Using Quantum ESPRESSO 7.5 with PBE, we calculated the effective electron mass and electronic permittivity of 8 crystals that contain oxygen. The table summarises these values. Before these calculations, the structures were relaxed with a different method, PBEsol.

```
crystal           structure  electron mass (mₑ)  electronic relative permittivity
TiSiO4                F-43m                 3.7                               2.6
ZrO2               P4_2/nmc                 0.8                               5.5
HfO2               P4_2/mnm                 0.8                               4.6
BaTiO3                 Amm2                 0.7                               5.9
AlCuO2             P6_3/mmc                 0.7                               5.7
SrTiO3     cubic perovskite                 0.6                               6.2
AlInO3             P6_3/mmc                 0.3                               3.9
Mg4SiPbO8             F-43m                 0.3                               3.9
```

For this set of crystals, the effective electron mass and the electronic permittivity vary without any clear link between them. Averaged over the 3 crystals that contain titanium, the effective electron mass is 1.7 mₑ, compared with 0.6 mₑ for the remaining crystals.